For 7 films that contain rhodium, we calculated the density of states near the Fermi level and work function with PBEsol in Quantum ESPRESSO, and the results are gathered in the table below. We take the crystal structures as relaxed earlier with PBE.

| crystal | crystal structure | film | DOS within 0.2 eV of the Fermi level (states/eV per atom) | work function (eV) |
|---|---|---|---|---|
| Rh3IrSi4(010) | – | 9 Å, Ir at the surface | 0.29 | 4.80 |
| RhO2(001) | rutile | 4.7 Å | 1.07 | 5.42 |
| RhSi(010) | – | 9 Å, Rh at the surface | 0.31 | 4.65 |
| LaRhSi3(100) | I4mm | 8.6 Å | 0.47 | 4.03 |
| Al2NiRh(110) | P4/mmm | 8.4 Å | 0.47 | 4.86 |
| AuPtRh(0001) | – | 14 Å, Au at the surface | 1.60 | 5.34 |
| Pt2Rh(0001) | – | 14 Å, Pt at the surface | 2.04 | 5.71 |

Crystals with a higher density of states near the Fermi level mostly have a larger work function as well, although this is a tendency rather than a strict rule. Compare LaRhSi3(100) with Rh3IrSi4(010). Although the density of states near the Fermi level of LaRhSi3(100) (0.47 states/eV per atom) is higher than that of Rh3IrSi4(010) (0.29 states/eV per atom), the work function of LaRhSi3(100) (4.03 eV) is smaller than that of Rh3IrSi4(010) (4.80 eV). The mean density of states near the Fermi level is 0.36 states/eV per atom among the 3 crystals that contain silicon and 1.29 states/eV per atom among the rest.